The table below covers 11 phosphorus-doped crystals. Its columns give the maximum gap near the Fermi level and change in volume per atom. None of these values was measured. They come from r2SCAN calculations in VASP.

```
crystal,crystal structure,defect,max. gap near the Fermi level (eV),change in volume (%)
InAlN2,Cm,"P-doped, cell of 36 atoms",1.13,3.32
Mg3MoN4,Pmn2_1,"P-doped, cell of 32 atoms",2.58,4.13
LiNbO2,P6_3/mmc,"P-doped, cell of 32 atoms",1.42,5.71
SnO2,Pa-3,"P-doped, cell of 24 atoms",0.66,8.15
SiGe7,Cm,"P-doped, cell of 32 atoms",0.35,0.85
GeO2,P4_12_12,"P-doped, cell of 24 atoms",3.92,0.59
Rb2Te,antifluorite,"P-doped, cell of 24 atoms",1.43,-1.63
CdTe,wurtzite,"P-doped, cell of 36 atoms",1.21,-1.93
Si5Ge9,R3m,"P-doped, cell of 42 atoms",0.36,-0.31
C,diamond,"P-doped, cell of 32 atoms",3.86,4.69
Sn2SeO3,R-3m,"P-doped, cell of 24 atoms",0.86,0.49
```

The change in volume per atom spans a range from -1.93 % for P-doped CdTe to 8.15 % for P-doped SnO2. In this table, the maximum gap near the Fermi level and the change in volume per atom show no clear relation.